## Calculated minimum direct gaps for crystals of space group Cm

We calculated the minimum direct gaps of 10 crystals of space group Cm with revPBE, using SIESTA. The table collects the results. The geometries come from an earlier relaxation with PBE, not from the method used for the values. Mean atomic mass is given for reference. It is determined by the formula, not computed.

| crystal | minimum direct gap (eV) | mean atomic mass (u) |
|---|---|---|
| Y2InBN4 | 0.347 | 44.9 |
| AlGaInN3 | 1.301 | 42.3 |
| Ga3AlN4 | 2.220 | 36.5 |
| Y2ScBN4 | 1.839 | 36.2 |
| Y2AlBN4 | 2.251 | 34.0 |
| Zn2Al3InO8 | 2.306 | 32.5 |
| ZrTi3O8 | 2.937 | 30.2 |
| Zn2Al3GaO8 | 2.408 | 29.2 |
| ScZn2Al3O8 | 3.016 | 27.5 |
| B6PN5 | 2.226 | 13.8 |

Crystals with a larger minimum direct gap mostly have a lower mean atomic mass. Compare ZrTi3O8 and B6PN5. The minimum direct gap of ZrTi3O8 is larger, 2.937 eV against 2.226 eV, but its mean atomic mass is higher: 30.2 u against 13.8 u. Split the table: 3 crystals contain indium. Their mean minimum direct gap is 1.318 eV, against 2.414 eV for the rest.